## Point defects in crystals that contain oxygen and their calculated maximum gap near the Fermi level and maximum atomic spin moment

The table below lists the maximum gap near the Fermi level and maximum atomic spin moment of 8 point defects in crystals that contain oxygen. All values were calculated with HSE06 in VASP 6.6.1. The geometries entering these calculations come from a prior relaxation with PBE.

| crystal | crystal structure | defect | max. gap near the Fermi level (eV) | max. spin moment of an atom (μB) |
|---|---|---|---|---|
| SrSb2O6 | P-31m | Sb vacancy, cell of 26 atoms | 1.400 | 0.7 |
| NaNbO3 | R3c | 16.7% N | 0.879 | 0.6 |
| Mg4GeSnO8 | P3m1 | Ag-doped, cell of 28 atoms | 1.661 | 0.5 |
| Si3GeO8 | C2 | Ag-doped, cell of 24 atoms | 2.793 | 0.3 |
| LiIO3 | P6_3 | Li-on-I antisite, cell of 30 atoms | 2.236 | 0.2 |
| Si2N2O | Cmc2_1 | N vacancy, cell of 39 atoms | 2.015 | 0.2 |
| Si2GeO6 | C2 | Bi-doped, cell of 36 atoms | 3.481 | 0.2 |
| BaBe3O4 | P-62c | Cl-doped, cell of 64 atoms | 4.187 | 0.1 |

Looking down the table, one sees that the maximum gap near the Fermi level mostly runs opposite to the maximum atomic spin moment: crystals with a larger maximum atomic spin moment usually have a smaller maximum gap near the Fermi level. A comparison of Ag-doped Si3GeO8 with the N vacancy in Si2N2O runs against this tendency: Ag-doped Si3GeO8 has a larger maximum atomic spin moment (0.3 μB against 0.2 μB), and yet its maximum gap near the Fermi level, 2.793 eV, is larger than the 2.015 eV of the N vacancy in Si2N2O. The maximum atomic spin moment ranges from 0.1 μB for Cl-doped BaBe3O4 to 0.7 μB for the Sb vacancy in SrSb2O6. The 3 crystals that contain silicon have a mean maximum atomic spin moment of 0.2 μB, compared with 0.4 μB for the remaining crystals.